Listed below are the electron affinity, net spin moment per atom, energy above the bulk and ionisation energy of 8 sheets that contain oxygen, as calculated with rev-vdW-DF2 in VASP.

| crystal | form | electron affinity (eV) | net moment per atom (μB) | energy above the bulk (J/m²) | ionisation energy (eV) |
|---|---|---|---|---|---|
| NiCl2O8 | single layer | 6.64 | 0.182 | 0.14 | 8.111 |
| NiPO3 | single layer | 6.59 | 0.400 | 0.36 | 7.486 |
| V2NiO6 | single layer | 5.62 | 0.222 | 0.26 | 6.545 |
| Cr3AlCl4O4 | single layer | 4.96 | 0.750 | 0.22 | 5.843 |
| CrClO | single layer | 5.15 | 1.000 | 0.22 | 5.822 |
| CrBrO | 2 layers | 4.94 | 1.000 | 0.25 | 5.378 |
| NiH2O2 | 3 layers | 1.74 | 0.400 | 0.55 | 2.596 |
| MnH2O2 | 2 layers | 2.03 | 1.000 | 0.48 | 2.120 |

- The 4 crystals that contain nickel have a mean net spin moment per atom of 0.301 μB, compared with 0.938 μB for the remaining crystals.
- Crystals with a higher ionisation energy tend to have a smaller net spin moment per atom.
- One deviation is seen for CrClO compared with NiH2O2: the ionisation energy is higher for CrClO (5.822 eV) than for NiH2O2 (2.596 eV), whereas the net spin moment per atom of CrClO (1.000 μB) is larger than that of NiH2O2 (0.400 μB).